Density, mean nearest-neighbour distance and formation energy computed for crystals that contain tantalum

For 16 crystals that contain tantalum we compute the density, mean nearest-neighbour distance and formation energy with MACE-MPA-0, using MACE, and collect the results in the table below. The column of mean atomic masses follows from the formulas and owes nothing to the calculations.

| crystal | density (g/cm³) | mean nearest-neighbour distance (Å) | mean atomic mass (u) | formation energy (eV/atom) |
|---|---|---|---|---|
| Li5TaO5 (C2/m) | 4.42 | 1.9902 | 26.9 | -2.4614 |
| TiTaVSi6 (P2) | 6.00 | 2.5187 | 49.8 | -0.4997 |
| KTaO3 (R3m) | 6.79 | 2.1597 | 53.6 | -2.8164 |
| TaZn2N3 (Cmc2_1) | 7.57 | 1.9742 | 59.0 | -0.5346 |
| Ti3TaZn2Si2 (Fmm2) | 7.09 | 2.7224 | 63.9 | -0.3662 |
| Ba2YTaO6 (C2/m) | 6.83 | 2.2027 | 64.1 | -3.3152 |
| ZrTa2C3 (C2/m) | 11.54 | 2.2427 | 81.5 | -0.7772 |
| Ta5N6 (P6_3/mcm) | 13.33 | 2.1535 | 89.9 | -1.2083 |
| TaCo3Ru2 (P3m1) | 11.75 | 2.5311 | 93.3 | 0.1685 |
| TaSiGe (Fdd2) | 10.18 | 2.6270 | 93.9 | -0.3358 |
| Ta4CN3 (P-3m1) | 14.92 | 2.1866 | 97.2 | -0.9046 |
| TaW3C2N2 (Pmm2) | 15.71 | 2.1769 | 98.1 | -0.2997 |
| Sc2Ta2GaAs (F222) | 9.20 | 2.7127 | 99.4 | -0.4178 |
| TaAl (P4/mmm) | 10.36 | 2.8190 | 104.0 | -0.2164 |
| Ta3As2P (Imm2) | 11.92 | 2.5521 | 120.6 | -0.6195 |
| Ta2Ge (CdI2 type) | 13.51 | 2.5987 | 144.8 | 0.0996 |

The density spans a range from 4.42 g/cm³ for Li5TaO5 to 15.71 g/cm³ for TaW3C2N2. As a rule, though not without exception, the crystals with the higher density also show the higher mean atomic mass. One exception concerns Ta5N6 and Sc2Ta2GaAs: Ta5N6 has the higher density, 13.33 g/cm³ compared with 9.20 g/cm³, but its mean atomic mass, 89.9 u, is lower than the 99.4 u of Sc2Ta2GaAs. The lower density of Sc2Ta2GaAs compared with Ta5N6 comes from the space its atoms fill. With a volume per atom of 17.9 Å³ against 11.2 Å³, Sc2Ta2GaAs falls below Ta5N6 in density despite its heavier atoms. For the 3 crystals that contain oxygen, the density averages 6.01 g/cm³. The remaining crystals average 11.01 g/cm³. For Ta5N6 the density is 13.33 g/cm³, for Ta2Ge it is 13.51 g/cm³, almost the same. The mean atomic mass, in contrast, differs clearly: 89.9 u and 144.8 u. Whether every crystal considered here can be made lies beyond what such calculations show. A few exist only on paper.